We calculated the density of states near the Fermi level and volume per atom of 8 crystals that contain oxygen with r2SCAN+D3(BJ)-ATM, using the unnamed code, and collect the results here. Unlike the other columns, the mean atomic mass is taken from the formula rather than calculated.

| crystal | structure | mean atomic mass (u) | DOS within 0.2 eV of the Fermi level (states/eV per atom) | volume per atom (Å³) |
|---|---|---|---|---|
| NaMoSO | R3m | 41.7 | 0.39 | 13.46 |
| VO2 | P4_2/mnm | 27.6 | 0.45 | 9.67 |
| IrO2 | rutile | 74.7 | 0.47 | 10.57 |
| CuO | P4_2/mnm | 39.8 | 0.98 | 11.62 |
| Sr2HfNbO6 | P4/mmm | 54.3 | 0.23 | 13.49 |
| GaCuO2 | P3m1 | 41.3 | 0.34 | 11.81 |
| SrAgO2 | P4/mmm | 56.9 | 0.15 | 14.66 |
| RuO2 | rutile | 44.4 | 0.51 | 10.35 |

Crystals with a higher density of states near the Fermi level mostly have a smaller volume per atom, though the trend is not strict. The trend does not hold for CuO and VO2. With 0.98 states/eV per atom against 0.45 states/eV per atom, CuO has the higher density of states near the Fermi level, and still its volume per atom, at 11.62 Å³, is larger than that of VO2, at 9.67 Å³. In this table, CuO has the highest density of states near the Fermi level, at 0.98 states/eV per atom, and SrAgO2 the lowest, at 0.15 states/eV per atom.